This entry holds the distance to the site's neighbours, density of states near the Fermi level and change in volume per atom of 7 point defects in crystals that contain molybdenum, as calculated with PBEsol in Quantum ESPRESSO 7.5.

| crystal | crystal structure | defect | mean distance to neighbours (Å) | DOS within 0.4 eV of the Fermi level (states/eV per atom) | change in volume (%) |
|---|---|---|---|---|---|
| Mo5SiB2 | I4/mcm | 10% Cr | 2.3234 | 0.663 | −2.2 |
| WMo3 | P4/mmm | 25% Nb, +1.5% biaxial strain in the (001) plane | 2.7492 | 0.552 | 0.4 |
| HfMoN2 | P-6m2 | 11.1% V | 2.1271 | 0.542 | −0.7 |
| Ta2W3Mo2 | Fmm2 | 8.33% Nb | 2.7400 | 0.536 | 0.4 |
| WMo2 | CdI2 type | 25% Zr | 2.7659 | 0.534 | 2.3 |
| Ta3Mo3N4 | P4mm | 12.5% P | 2.6949 | 0.387 | 11.9 |
| NbMoN2 | Pmm2 | 6.25% C | 2.1931 | 0.356 | 0.2 |

Crystals with a larger distance to the site's neighbours tend to have a larger change in volume per atom as well, though not in every case. WMo3 with 25% Nb and Ta3Mo3N4 with 12.5% P go against this tendency. WMo3 with 25% Nb has the larger distance to the site's neighbours (2.7492 Å against 2.6949 Å), yet its change in volume per atom is smaller (0.4 % against 11.9 %). Ta3Mo3N4 with 12.5% P has the largest change in volume per atom here, at 11.9 %, and Mo5SiB2 with 10% Cr the smallest, at −2.2 %.